# Formation energy, bulk modulus and mean nearest-neighbour distance of crystals that contain thorium

For 11 crystals that contain thorium, the formation energy, bulk modulus and mean nearest-neighbour distance were computed at the r2SCAN level with VASP 6.6.1. The table gives the results.

```
crystal            formation energy (eV/atom)  bulk modulus (GPa)  mean nearest-neighbour distance (Å)
Th2BrN2Cl (P4mm)                       -2.395                  66                                2.662
ThLaAg4 (P6/mmm)                       -0.216                  70                                2.969
ThSbSe (P4/nmm)                        -1.458                  84                                3.038
ThAl3 (P6_3/mmc)                       -0.439                  90                                2.842
ThBiTe (P4/nmm)                        -1.078                  70                                3.268
ThSbTe (P4/nmm)                        -1.222                  73                                3.242
ThY3 (Cu3Au type)                       0.045                  41                                3.592
Th3Y (Cu3Au type)                       0.039                  51                                3.578
ThGeO4 (I4_1/amd)                      -3.064                 169                                1.860
ThN (rock salt)                        -1.789                 187                                2.585
ThPb2 (P4/nmm)                         -0.304                  65                                3.244
```

ThY3 reaches the highest formation energy in the table (0.045 eV/atom), while ThGeO4 has the lowest (-3.064 eV/atom). Crystals with a higher formation energy mostly have a larger mean nearest-neighbour distance as well. ThLaAg4 and ThBiTe go against this tendency. ThLaAg4 has the higher formation energy (-0.216 eV/atom against -1.078 eV/atom), yet its mean nearest-neighbour distance, 2.969 Å, is smaller than that of ThBiTe, 3.268 Å.